### Point defects in crystals that contain gallium: calculated defect formation energy and maximum gap near the Fermi level

The defect formation energy and maximum gap near the Fermi level of 15 point defects in crystals that contain gallium have been calculated with PBEsol, using GPAW. The results are collected in the following table.

```
crystal       crystal structure                                             defect  defect formation energy (eV)  max. gap near the Fermi level (eV)
Al2GaSb3                   P3m1  Ga-on-Al antisite (site 2 of 2), cell of 24 atoms                           0.0                               0.475
NaGaSe2                  I4/mcm                       Se vacancy, cell of 31 atoms                           2.4                               1.243
Zn2GaCuS4                 I-42m                        S vacancy, cell of 31 atoms                           3.2                               1.214
Al5GaAs6                   Pmm2  Ga-on-Al antisite (site 3 of 3), cell of 24 atoms                           0.3                               1.310
MgAlGaSe4                   I-4                  Mg interstitial, cell of 36 atoms                           1.2                               1.851
GaInTeSe                      –                Ga vacancy, sheet, cell of 35 atoms                           1.2                               0.414
Al2Ga3In2As7                 Cm  In-on-Al antisite (site 2 of 2), cell of 28 atoms                           0.5                               0.400
Ga4TeSeS2                     –   S vacancy (site 1 of 2), sheet, cell of 31 atoms                           3.2                               0.862
Ga3Te2Se                      –  Ga vacancy (site 6 of 6), sheet, cell of 35 atoms                           2.7                               0.619
MnGa2S4                     I-4         Ga vacancy (site 2 of 2), cell of 34 atoms                           3.7                               0.219
Al2GaAs3                   P3m1         Al vacancy (site 2 of 2), cell of 23 atoms                           3.6                               0.864
AlGa2As3                     Cm         Al vacancy (site 1 of 2), cell of 23 atoms                           3.5                               0.484
Ga4SnSe7                     Pc  Sn-on-Se antisite (site 6 of 7), cell of 24 atoms                           1.9                               0.332
GaCuS2                    I-42d                       Cu vacancy, cell of 31 atoms                           0.9                               0.985
Ga2CuAgSe4                  I-4         Ga vacancy (site 2 of 2), cell of 31 atoms                           2.8                               0.312
```

For the Ga vacancy in MnGa2S4 a defect formation energy of 3.7 eV was obtained, the highest in the set, and for the Ga-on-Al antisite in Al2GaSb3 one of 0.0 eV, the lowest. In this set, the defect formation energy and the maximum gap near the Fermi level appear to be unrelated. The energies listed are those of neutral defects, with the atoms added or removed taken from or given to the pure elements.